Crystals that contain cadmium: band gap, mean nearest-neighbour distance and density

We list 8 crystals that contain cadmium in the table below. Each row shows the band gap, mean nearest-neighbour distance and density of one crystal. These values were computed with r2SCAN in the unnamed plane-wave code.

| crystal | structure | band gap (eV) | mean nearest-neighbour distance (Å) | density (g/cm³) |
|---|---|---|---|---|
| Zn3Cd3TeSe3S2 | P31m | 1.44 | 2.4645 | 5.227 |
| MgCd3SiSnO8 | R3m | 1.58 | 1.9169 | 6.166 |
| Cd4TeSe3 | P-43m | 0.95 | 2.6877 | 5.564 |
| Mg4Zn2CdO7 | C2/m | 2.29 | 2.0703 | 5.343 |
| ThCd3 | P6_3/mmc | 0.00 | 3.1123 | 9.514 |
| CdCu2SiTe4 | I-42m | 0.74 | 2.5955 | 5.768 |
| Zn3CdSO3 | Pm | 0.69 | 2.0292 | 5.424 |
| HgCdTe2 | P-4m2 | 0.28 | 2.8404 | 6.670 |

The mean nearest-neighbour distance ranges from 1.9169 Å for MgCd3SiSnO8 to 3.1123 Å for ThCd3. The table shows a tendency. The mean nearest-neighbour distance mostly falls as the band gap grows. Zn3Cd3TeSe3S2 and Zn3CdSO3 form an exception. Zn3Cd3TeSe3S2 has the larger band gap of the two, with 1.44 eV against 0.69 eV. Its mean nearest-neighbour distance, however, is larger, with 2.4645 Å against 2.0292 Å.